Crystals of two elements: Young's moduli

Using rVV10 as implemented in the unnamed code, the Young's moduli were computed for 7 crystals of two elements. The table summarizes these values. Unlike the other columns, the mean atomic mass is not calculated but is fixed by the chemical formula.

| crystal | structure | mean atomic mass (u) | Young's modulus (GPa) |
|---|---|---|---|
| BP | P-6m2 | 21 | 108.4 |
| ZrTe2 | CdI2 type | 115 | 48.4 |
| PbSe | C2/m | 143 | 34.1 |
| NiO2 | P6_3mc | 30 | 113.7 |
| ZrTe2 | P6_3/mmc | 115 | 31.3 |
| BAs | zinc blende | 43 | 279.9 |
| MgAu | CsCl type | 111 | 78.5 |

Among the crystals in the table, BAs has the highest Young's modulus, at 279.9 GPa, and ZrTe2 (P6_3/mmc) the lowest, at 31.3 GPa. As a rule, though not without exceptions, the crystals whose mean atomic mass is higher are those whose Young's modulus is lower. The comparison of BAs with BP runs against this pattern. Although BAs has a higher mean atomic mass (43 u versus 21 u), its Young's modulus of 279.9 GPa is higher than that of BP (108.4 GPa).